For 8 crystals that contain copper, the net spin moment per atom, degree of spin polarisation near the Fermi level and density of states near the Fermi level were calculated with vdW-DF-C09 using SIESTA 5.4.2, and the results are collected below. Before these calculations, all structures had been relaxed with PBEsol. Unlike the other columns, the mean atomic mass is not computed but simply read off from the formula.

| crystal | mean atomic mass (u) | net moment per atom (μB) | degree of spin polarisation (%) | DOS within 0.2 eV of the Fermi level (states/eV per atom) |
|---|---|---|---|---|
| Co7Cu (C2/m) | 59.5 | 1.397 | 71.3 | 1.1 |
| Co2Cu (I4/mcm) | 60.5 | 1.081 | 70.5 | 1.1 |
| CoCu (P2/m) | 61.2 | 0.745 | 60.4 | 0.9 |
| CoCu (CsCl type) | 61.2 | 0.716 | 73.1 | 0.8 |
| CoCu2Pt (P4mm) | 95.3 | 0.456 | 42.3 | 0.7 |
| CoCu2Ag (P-6m2) | 73.5 | 0.408 | 52.4 | 0.7 |
| CoNi2Cu3 (Cm) | 61.2 | 0.387 | 72.7 | 1.4 |
| CoCu3 (Cmmm) | 62.4 | 0.357 | 51.4 | 0.7 |

The net spin moment per atom mostly falls as the mean atomic mass rises. CoCu2Pt and CoNi2Cu3 go against this: CoCu2Pt has a mean atomic mass of 95.3 u and CoNi2Cu3 one of 61.2 u, but the net spin moment per atom is 0.456 μB for CoCu2Pt and 0.387 μB for CoNi2Cu3, so that of CoCu2Pt is larger. Of all the crystals listed, Co7Cu comes out with the largest net spin moment per atom (1.397 μB), while CoCu3 has the smallest (0.357 μB). Take Co2Cu and CoNi2Cu3: their mean atomic mass hardly differs (60.5 u versus 61.2 u), yet their net spin moment per atom is 1.081 μB and 0.387 μB.